Calculated density and volume per atom, crystals of space group P6_3/mmc that contain selenium

The table covers 8 crystals of space group P6_3/mmc that contain selenium. Their density and volume per atom were not measured but calculated, using PBE as implemented in VASP 6.6.1. The column of mean atomic mass was derived from the chemical formula alone and was not calculated.

```
crystal  mean atomic mass (u)  density (g/cm³)  volume per atom (Å³)
Li3SeF                     24             2.99                 13.20
BeSe2                      56             4.79                 19.29
Be2Se3                     51             4.83                 17.54
PrGaSe2                    92             5.36                 28.54
As2Se                      76             5.82                 21.76
Te3Se                     115             6.66                 28.77
YTaSe3                    101             7.24                 23.25
Nb2SnSe                    96             7.92                 20.10
```

The volume per atom ranged from 13.20 Å³ for Li3SeF to 28.77 Å³ for Te3Se. Where the mean atomic mass was higher, the volume per atom was mostly larger too. An example that did not follow was YTaSe3 against PrGaSe2. The mean atomic mass was 101 u for YTaSe3 and 92 u for PrGaSe2, yet the volume per atom of YTaSe3 (23.25 Å³) was smaller than that of PrGaSe2 (28.54 Å³). Since PBE usually overestimates volumes slightly, the densities it gives are usually slightly too low.